## Calculated band gap, volume per atom and density of crystals of space group I-4m2 that contain oxygen

The table below lists the band gap, volume per atom and density of 7 crystals of space group I-4m2 that contain oxygen, as calculated with AM05 in VASP 6.6.1.

```
crystal	band gap (eV)	volume per atom (Å³)	density (g/cm³)
GeSnO4	1.244	12.296	5.747
TiSiO4	2.078	10.092	3.838
LaTaO4	2.304	16.041	6.622
TiGeO4	2.474	11.212	4.554
ScTaO4	2.696	13.153	6.100
HfGeO4	2.983	12.356	7.058
Hf2TiSiO8	3.763	11.341	6.845
```

At the upper end of the range of band gaps stands Hf2TiSiO8 with 3.763 eV, and at the lower end GeSnO4 with 1.244 eV. As a rule, those crystals whose band gap is larger also have a density that is higher. Not every pair follows the trend. TiSiO4, whose band gap is larger than that of GeSnO4 (2.078 eV versus 1.244 eV), has a density of 3.838 g/cm³, which is lower than the 5.747 g/cm³ found for GeSnO4.